## Screening of crystals of the CsCl type by mean nearest-neighbour distance and Debye temperature

The table below lists the mean nearest-neighbour distance and Debye temperature of 11 crystals of the CsCl type, all calculated with optB88-vdW in VASP 6.6.1.

```
crystal	mean nearest-neighbour distance (Å)	elastic Debye temperature (K)
NbMo	2.79	384
AlRh	2.60	460
MnRh	2.62	404
TaMo	2.80	321
AlCo	2.46	608
AlNi	2.50	492
ScCd	3.05	281
MgAg	2.87	274
ScCu	2.81	353
FeRh	2.60	384
MgAu	2.85	222
```

Sorting the table by Debye temperature shows that the mean nearest-neighbour distance mostly goes the other way, so a higher Debye temperature tends to go with a smaller mean nearest-neighbour distance. Not every crystal fits, though. ScCd has a Debye temperature of 281 K against 222 K for MgAu, but its mean nearest-neighbour distance, at 3.05 Å, is larger than the 2.85 Å of MgAu. Splitting the table helps here: crystals that contain aluminium (3 of them) average 520 K in Debye temperature, the remaining ones 328 K.